### Crystals that contain selenium compared by mean nearest-neighbour distance, band gap and formation energy

The following table brings together 10 crystals that contain selenium, with mean nearest-neighbour distance, band gap and formation energy for each, as calculated with PBEsol+D3(BJ) in the program VASP.

| crystal | mean nearest-neighbour distance (Å) | band gap (eV) | formation energy (eV/atom) |
|---|---|---|---|
| Cd5TeSe4 (I-4m2) | 2.63 | 0.4 | -0.43 |
| Cd4TeSe2S (P-42m) | 2.58 | 0.5 | -0.45 |
| LiAlSe2 (R3m) | 2.34 | 0.9 | -0.90 |
| Hg5TeSe4 (I-4m2) | 2.65 | 0.0 | -0.11 |
| BiSbTe2Se (C2/m) | 2.96 | 0.0 | -0.23 |
| In2SeS (R3m) | 2.57 | 0.5 | -0.50 |
| MgCdHgSe3 (P3m1) | 2.58 | 0.3 | -0.59 |
| Mg5TeSe4 (I-4m2) | 2.57 | 1.9 | -1.08 |
| Zn5TeSe4 (I-4m2) | 2.44 | 1.1 | -0.53 |
| AlAgSe2 (R3m) | 2.40 | 0.0 | -0.34 |

Going down the group for one element while the rest stays fixed pushes the band gap downwards without interruption: Zn5TeSe4 1.1 eV, Cd5TeSe4 0.4 eV, Hg5TeSe4 0.0 eV. In most cases, the crystals with the higher formation energy turn out to be the ones with the smaller band gap. The trend does not always hold. Cd4TeSe2S has a higher formation energy than MgCdHgSe3 (-0.45 eV/atom against -0.59 eV/atom), yet its band gap is larger: 0.5 eV compared with 0.3 eV.

Calculations with PBEsol+D3(BJ) usually underestimate band gaps compared with measurement.